# Calculated values for crystals that contain magnesium, volume per atom and maximum atomic spin moment

The following table gives calculated volume per atom and maximum atomic spin moment for 6 crystals that contain magnesium. The calculations used r2SCAN and were carried out in the unnamed plane-wave code. Note for newcomers: the mean atomic mass column comes from the chemical formula, not from the calculations.

<table>
<tr><th>crystal</th><th>structure</th><th>mean atomic mass (u)</th><th>volume per atom (Å³)</th><th>max. spin moment of an atom (μB)</th></tr>
<tr><td>La2MgMnO6</td><td>R-3</td><td>45.3</td><td>11.640</td><td>2.597</td></tr>
<tr><td>MgCoHg2O4</td><td>Cm</td><td>68.6</td><td>14.149</td><td>2.419</td></tr>
<tr><td>MgCr2O4</td><td>I4_1/amd</td><td>27.5</td><td>10.330</td><td>2.414</td></tr>
<tr><td>MgVN2</td><td>P3m1</td><td>25.8</td><td>10.337</td><td>0.893</td></tr>
<tr><td>Mg2CuHg3O6</td><td>C2/m</td><td>67.5</td><td>13.300</td><td>0.686</td></tr>
<tr><td>MgCuO3</td><td>R-3</td><td>27.2</td><td>9.713</td><td>0.537</td></tr>
</table>

Of the crystals listed, MgCoHg2O4 has the largest volume per atom (14.149 Å³) and MgCuO3 has the smallest volume per atom (9.713 Å³). Sorting by mean atomic mass and by volume per atom gives broadly similar orders, since crystals with a higher mean atomic mass tend to have a larger volume per atom. MgCr2O4 and MgVN2 go against this tendency. The mean atomic mass of MgCr2O4 (27.5 u) is higher than that of MgVN2 (25.8 u), yet its volume per atom (10.330 Å³) is smaller than the volume per atom of MgVN2 (10.337 Å³).